Point defects in crystals that contain yttrium: distance to the site's neighbours and density of states near the Fermi level

Here we collect 8 point defects in crystals that contain yttrium and list their distance to the site's neighbours and density of states near the Fermi level. All values were calculated with PBEsol, using VASP.

| crystal | crystal structure | defect | mean distance to neighbours (Å) | DOS within 0.4 eV of the Fermi level (states/eV per atom) |
|---|---|---|---|---|
| YB6 | Pm-3m | La-doped, cell of 56 atoms | 3.01 | 0.12 |
| YAl3 | P6_3/mmc | Sn-doped, cell of 24 atoms | 3.05 | 0.30 |
| YSb | rock salt | 25% Sn | 3.06 | 0.35 |
| YSi3 | I4/mmm | 25% Hf | 2.89 | 0.41 |
| YAgAu4 | F-43m | Pd-doped, cell of 24 atoms | 2.69 | 0.45 |
| YFe2Si2 | I4/mmm | Pt-doped, cell of 25 atoms | 2.37 | 0.73 |
| YTiSi | P4/nmm | 12.5% V | 2.70 | 1.06 |
| YCo5 | P6/mmm | 3.33% Ni | 2.40 | 1.45 |

A larger distance to the site's neighbours usually goes with a lower density of states near the Fermi level in this table. This is a tendency, and it has exceptions. A counterexample is YSb with 25% Sn, which has a larger distance to the site's neighbours than La-doped YB6 (3.06 Å against 3.01 Å) and still a density of states near the Fermi level that is higher (0.35 states/eV per atom against 0.12 states/eV per atom). A similar distance to the site's neighbours does not mean a similar density of states near the Fermi level. For Pd-doped YAgAu4 the values are 2.69 Å and 0.45 states/eV per atom, for YTiSi with 12.5% V they are 2.70 Å and 1.06 states/eV per atom.